### Crystals that contain sulfur: effective electron mass, density, effective hole mass and formation energy

The following table contains calculated effective electron mass, density, effective hole mass and formation energy for 10 crystals that contain sulfur. The calculations used PBE as implemented in VASP 6.6.1.

| crystal | structure | electron mass (mₑ) | density (g/cm³) | hole mass (mₑ) | formation energy (eV/atom) |
|---|---|---|---|---|---|
| Cd3HgSeS3 | Pm | 0.06 | 5.434 | 0.18 | -0.497 |
| MgCd5Te3Se2S | Cm | 0.08 | 5.032 | 0.22 | -0.601 |
| Zn3CdHg2S6 | Cm | 0.09 | 5.361 | 0.24 | -0.513 |
| Zn3CdTe3S | Pm | 0.09 | 5.262 | 0.22 | -0.499 |
| Cd4SeS3 | P3m1 | 0.10 | 4.804 | 0.31 | -0.626 |
| Ga2CS | P3m1 | 0.16 | 4.593 | 0.33 | -0.051 |
| ScGa2InS6 | P-3m1 | 0.18 | 3.804 | 0.39 | -0.789 |
| Mg5TeSe2S2 | R3m | 0.22 | 2.937 | 0.49 | -1.210 |
| LiGaSeS | I2_12_12_1 | 0.29 | 3.517 | 0.51 | -0.969 |
| ScAl2GaS6 | R3 | 0.85 | 3.184 | 0.83 | -1.074 |

The formation energy ranges from -1.210 eV/atom for Mg5TeSe2S2 to -0.051 eV/atom for Ga2CS. The table shows a tendency for the formation energy to rise with the density. Contrary to this tendency, the formation energy of Zn3CdHg2S6 (-0.513 eV/atom) is lower than that of Ga2CS (-0.051 eV/atom), even though the density of Zn3CdHg2S6 (5.361 g/cm³) is higher than that of Ga2CS (4.593 g/cm³).